Computed effective hole mass and band gap of crystals that contain sodium

For 8 crystals that contain sodium, the effective hole mass and band gap given here were computed at the PBE level using FLEUR. Before these calculations, all structures were relaxed with PBEsol. The mean atomic mass column follows from the formula of each crystal and is included for reference.

| crystal | mean atomic mass (u) | hole mass (mₑ) | band gap (eV) |
|---|---|---|---|
| Na3P (P6_3/mmc) | 24.99 | 0.3 | 0.5 |
| KNa2Cl3 (Immm) | 31.90 | 1.5 | 5.0 |
| NaCrS2 (R-3m) | 34.78 | 2.1 | 1.0 |
| Na2Te (antifluorite) | 57.86 | 0.6 | 2.1 |
| NaI (rock salt) | 74.95 | 0.8 | 3.7 |
| NaSbTeSe (P3m1) | 87.83 | 0.1 | 0.4 |
| NaSbTe2 (P3m1) | 99.99 | 0.1 | 0.4 |
| NaBiTeSe (P3m1) | 109.64 | 0.1 | 0.8 |

Averaged over the 4 crystals that contain tellurium, the band gap is 0.9 eV. The remaining crystals average 2.5 eV. There is a general tendency for the effective hole mass to increase along with the band gap, with some departures from it. One departure concerns NaI and NaCrS2. The band gap is 3.7 eV for NaI and 1.0 eV for NaCrS2, while the effective hole mass is 0.8 mₑ and 2.1 mₑ respectively, so the effective hole mass of NaI is smaller despite the larger band gap.